### Crystals of space group Pmmm that contain palladium: lattice parameter b, lattice parameter a and density

SIESTA 5.4.2 was used to calculate lattice parameter b, lattice parameter a and density at the WC level for 6 crystals of space group Pmmm that contain palladium, and the table reports the values obtained. The mean atomic mass follows from the chemical formula and is therefore not an output of the calculations.

```
crystal     b (Å)  mean atomic mass (u)   a (Å)  density (g/cm³)
Ta2AuPd     4.147                   166  2.8192            16.82
Zn2PdPt     3.423                   108  2.8454            12.94
FePd3       3.743                    94  2.7248            11.10
FeCoNiPd    3.591                    70  3.5766             9.80
MnFe2Ni8Pd  3.549                    62  3.5380             9.24
ZrVPd2Si4   4.173                    58  4.1490             6.75
```

Crystals with a larger lattice parameter a mostly have a lower mean atomic mass. Ta2AuPd and FePd3 deviate from this tendency. Ta2AuPd has the larger lattice parameter a of the two (2.8192 Å against 2.7248 Å), yet its mean atomic mass is higher than that of FePd3 (166 u against 94 u). The lattice parameter a is almost equal for Ta2AuPd (2.8192 Å) and Zn2PdPt (2.8454 Å). The mean atomic mass, however, differs clearly: 166 u against 108 u. Of all entries, ZrVPd2Si4 has the largest lattice parameter a, 4.1490 Å, and FePd3 the smallest, 2.7248 Å.